## Results for crystals of three elements: elastic constant C44, Debye temperature and band gap

Below are calculated values for 15 crystals of three elements. The table gives the elastic constant C44, Debye temperature and band gap, computed with r2SCAN+rVV10 in the unnamed plane-wave code.

| crystal | structure | C44 (GPa) | elastic Debye temperature (K) | band gap (eV) |
|---|---|---|---|---|
| MgBe3O4 | I-42m | 153.81 | 985.98 | 6.679 |
| CaBe3O4 | I-42m | 93.33 | 735.60 | 5.729 |
| Be3CdO4 | I-42m | 107.94 | 670.29 | 3.638 |
| WPbO4 | I4_1/a | 27.18 | 246.22 | 3.545 |
| ZrNiF6 | Fm-3m | 18.70 | 449.88 | 3.399 |
| Al2CdS4 | spinel | 57.40 | 392.00 | 2.974 |
| AlGa5N6 | P3m1 | 99.92 | 668.77 | 2.615 |
| CsAgO | I4/mmm | 5.55 | 150.96 | 1.796 |
| Be3CoO4 | I-42m | 144.76 | 868.45 | 1.692 |
| CsAuO | I4/mmm | 5.93 | 139.01 | 1.549 |
| Ca4Sb2O | I4/mmm | 32.03 | 348.69 | 1.228 |
| Cu3AgO2 | R-3m | 4.46 | 165.18 | 0.934 |
| NaAgSe | P4/nmm | 17.93 | 230.31 | 0.523 |
| YNiSb | half-Heusler | 52.80 | 357.26 | 0.397 |
| BaPbO2 | R-3m | 11.45 | 176.38 | 0.000 |

In general, a higher elastic constant C44 goes with a higher Debye temperature. CsAuO and Cu3AgO2 go against this. CsAuO has a higher elastic constant C44 (5.93 GPa against 4.46 GPa), yet its Debye temperature is lower (139.01 K against 165.18 K). The highest elastic constant C44 belongs to MgBe3O4, at 153.81 GPa. The lowest belongs to Cu3AgO2, at 4.46 GPa.